# Calculated density, Debye temperature and elastic constant C12 for crystals of space group I4/mmm

Below are the density, Debye temperature and elastic constant C12 of 11 crystals of space group I4/mmm, all calculated with PBE using VASP.

| crystal | density (g/cm³) | elastic Debye temperature (K) | C12 (GPa) |
|---|---|---|---|
| SrGa2Pd2 | 7.025 | 171 | 39 |
| SnPb4Se5 | 7.522 | 205 | 48 |
| Ba2ZrO4 | 5.867 | 397 | 53 |
| Ba2HfO4 | 7.177 | 370 | 55 |
| Sc3In2N5 | 5.935 | 643 | 68 |
| Ba2TiO4 | 5.807 | 405 | 69 |
| TaAl3 | 6.819 | 509 | 97 |
| HfTi2C3 | 7.760 | 701 | 137 |
| NbMo2 | 9.556 | 419 | 143 |
| Zr2HfN3 | 9.305 | 585 | 207 |
| TiNb2N3 | 7.323 | 702 | 270 |

The elastic constant C12 and the Debye temperature tend to move together in this set: crystals with a higher elastic constant C12 usually have a higher Debye temperature. NbMo2 does not follow this: its elastic constant C12 is higher than that of Sc3In2N5 (143 GPa against 68 GPa), yet its Debye temperature is lower (419 K against 643 K). Along Ba2TiO4 69 GPa, Ba2ZrO4 53 GPa, Ba2HfO4 55 GPa, where one element moves down its group, the elastic constant C12 follows no steady trend. The mean elastic constant C12 is 182 GPa for the 3 crystals that contain nitrogen and 80 GPa for all other crystals in the table. The elastic constant C12 is highest for TiNb2N3 (270 GPa) and lowest for SrGa2Pd2 (39 GPa). As a rule, PBE overestimates volumes slightly, and the densities come out slightly too low.